Set out below are the band gap, formation energy and lattice parameter a of 6 crystals with the fluorite structure. Every value was calculated with the unnamed plane-wave code, using PBE+D3(BJ).

| crystal | band gap (eV) | formation energy (eV/atom) | a (Å) |
|---|---|---|---|
| HfO2 | 3.8 | -3.4536 | 5.072 |
| CdCl2 | 1.6 | -1.0105 | 6.511 |
| TiO2 | 1.1 | -2.8128 | 4.799 |
| TaS2 | 0.0 | -0.6462 | 5.973 |
| HfSe2 | 0.0 | -0.9589 | 6.495 |
| CuCl2 | 0.0 | -0.1211 | 6.093 |

A larger band gap tends to go with a lower formation energy in this table. The tendency does not hold for CdCl2 and TiO2. Although the band gap of CdCl2 is larger (1.6 eV as against 1.1 eV), its formation energy of -1.0105 eV/atom is higher than the -2.8128 eV/atom of TiO2.